Here we consider 10 crystals that contain manganese and report their minimum optical phonon frequency and Poisson's ratio, which were calculated at the MACE-MPA-0 level with MACE.

| crystal | structure | min. optical phonon at Γ (cm⁻¹) | Poisson's ratio |
|---|---|---|---|
| V2MnCo | P4/mmm | 142 | 0.355 |
| MnFe4Co3 | Cmmm | 144 | 0.283 |
| MnCo2Pb | Heusler | 172 | 0.323 |
| NbMnN | I-4m2 | 137 | 0.231 |
| MnFeCo3Ni3 | P4mm | 137 | 0.285 |
| Ti2MnZnO6 | R3 | 126 | 0.353 |
| Sr2ScMnO5F | Pmmm | -65 | 0.220 |
| MnCo3Ge3Pb | R3 | 79 | 0.338 |
| MnNiS2 | R-3m | 24 | 0.292 |
| MnFe2Ni7Pt2 | Pmmm | 81 | 0.289 |

The minimum optical phonon frequency ranges from -65 cm⁻¹ for Sr2ScMnO5F to 172 cm⁻¹ for MnCo2Pb. Within this table, the Poisson's ratio and the minimum optical phonon frequency show no clear relation to each other. Averaged over the 5 crystals that contain cobalt, the minimum optical phonon frequency is 135 cm⁻¹, while the remaining crystals average 61 cm⁻¹.

When reading the phonon frequencies in this table, it helps to recall that a negative value marks an imaginary frequency. This tells us that the structure would not remain stable in this form.